**Calculated mean nearest-neighbour distance, energy above the bulk and ionisation energy across sheets that contain platinum**

For 12 sheets that contain platinum, the table reports mean nearest-neighbour distance, energy above the bulk and ionisation energy. All entries come from PBE+D3(BJ) calculations run in GPAW.

| crystal | form | mean nearest-neighbour distance (Å) | energy above the bulk (J/m²) | ionisation energy (eV) |
|---|---|---|---|---|
| PdPtS4 | 2 layers | 2.39 | 0.670 | 5.45 |
| Pt2Se3S | single layer | 2.46 | 0.661 | 4.76 |
| PtSe2 | single layer | 2.52 | 0.657 | 5.64 |
| Pt3Se4S2 | single layer | 2.46 | 0.634 | 5.81 |
| PtS2 | 5 layers | 2.39 | 0.617 | 5.23 |
| VPt2Se6 | 2 layers | 2.48 | 0.532 | 4.95 |
| PtO2 | 2 layers | 2.04 | 0.493 | 6.94 |
| Pt3SnS8 | single layer | 2.41 | 0.482 | 6.14 |
| PtSn2Se4S2 | single layer | 2.54 | 0.391 | 5.68 |
| HfPt2S6 | 2 layers | 2.42 | 0.388 | 6.00 |
| Pt2SnS6 | 2 layers | 2.42 | 0.384 | 6.13 |
| Zr2PtSnS8 | 2 layers | 2.47 | 0.352 | 6.39 |

At 6.94 eV, the ionisation energy of PtO2 is the highest listed. Pt2Se3S sits at the other end with 4.76 eV. Ionisation energy and energy above the bulk tend to move in opposite directions here: where the ionisation energy is higher, the energy above the bulk is usually lower. PtSe2 and VPt2Se6 run against this tendency: PtSe2 has the higher ionisation energy of the two (5.64 eV against 4.95 eV), yet its energy above the bulk is higher (0.657 J/m² against 0.532 J/m²).